The density of states near the Fermi level, Fermi velocity, mean nearest-neighbour distance and density listed here for 11 crystals that contain platinum are calculated values. We obtained them with vdW-DF-cx in VASP.

| crystal | DOS within 0.2 eV of the Fermi level (states/eV per atom) | mean Fermi velocity (×10⁵ m/s) | mean nearest-neighbour distance (Å) | density (g/cm³) |
|---|---|---|---|---|
| FePt (CsCl type) | 1.400 | 3.145 | 2.615 | 15.14 |
| CoNiPtRu (Pmmm) | 1.676 | 2.634 | 2.563 | 13.83 |
| NiPtIrRu (Pmmm) | 1.647 | 2.888 | 2.658 | 16.93 |
| VPt2 (Immm) | 0.689 | 4.632 | 2.679 | 17.10 |
| Pt2W (Immm) | 0.558 | 5.617 | 2.726 | 21.06 |
| FeCoNiPt (Pmmm) | 0.735 | 3.646 | 2.549 | 12.75 |
| PdPt (R-3m) | 1.904 | 3.440 | 2.755 | 16.85 |
| Al2Pt (antifluorite) | 0.396 | 9.877 | 2.559 | 8.02 |
| CuPt (R-3m) | 0.420 | 7.491 | 2.640 | 15.85 |
| Pt3Rh (Cu3Au type) | 1.791 | 3.505 | 2.754 | 19.35 |
| PtSe2 (CdI2 type) | 0.248 | 4.647 | 2.528 | 9.76 |

- As a rule, the density is higher where the mean nearest-neighbour distance is larger. This is a tendency, not a strict law.
- Compare PdPt with VPt2. Although PdPt has the larger mean nearest-neighbour distance (2.755 Å, against 2.679 Å), its density of 16.85 g/cm³ is lower than the 17.10 g/cm³ of VPt2.
- Compare CoNiPtRu and Al2Pt. Their mean nearest-neighbour distances, 2.563 Å and 2.559 Å, are close, while their densities are not: 13.83 g/cm³ for CoNiPtRu, 8.02 g/cm³ for Al2Pt.